Comparison of density, mean nearest-neighbour distance and minimum direct gap across crystals that contain gallium

For 9 crystals that contain gallium, we calculated the density, mean nearest-neighbour distance and minimum direct gap with r2SCAN in VASP 6.6.1, and the results are collected below. The column for mean atomic mass is derived from the formula alone and is not a calculated result.

```
crystal            mean atomic mass (u)  density (g/cm³)  mean nearest-neighbour distance (Å)  minimum direct gap (eV)
Ga2Te5 (I4/m)                    111.06             5.63                                 2.71                    1.348
AlGaIn2Sb4 (Amm2)                101.67             5.26                                 2.72                    0.230
AlGa2Sb3 (Cm)                     88.62             5.06                                 2.66                    0.584
Ga2InP3 (P3m1)                    57.86             4.37                                 2.39                    1.407
Al5GaSb2P4 (Cm)                   47.67             3.42                                 2.42                    0.993
GaInO3 (Pnma)                     46.51             7.30                                 2.02                    2.460
Al3GaCd2S8 (C2)                   45.14             3.30                                 2.30                    3.124
GaN (R-3m)                        41.87             5.80                                 1.76                    1.485
Al2GaB3P6 (P3m1)                  28.50             2.98                                 2.10                    1.079
```

Crystals with a larger mean nearest-neighbour distance mostly show a higher mean atomic mass as well, with some exceptions. Comparing AlGaIn2Sb4 and Ga2Te5 shows an exception. The mean nearest-neighbour distance is larger for AlGaIn2Sb4 (2.72 Å) than for Ga2Te5 (2.71 Å). The mean atomic mass, however, is lower for AlGaIn2Sb4 (101.67 u) than for Ga2Te5 (111.06 u). In this set, GaN has the smallest mean nearest-neighbour distance, at 1.76 Å, and AlGaIn2Sb4 the largest mean nearest-neighbour distance, at 2.72 Å.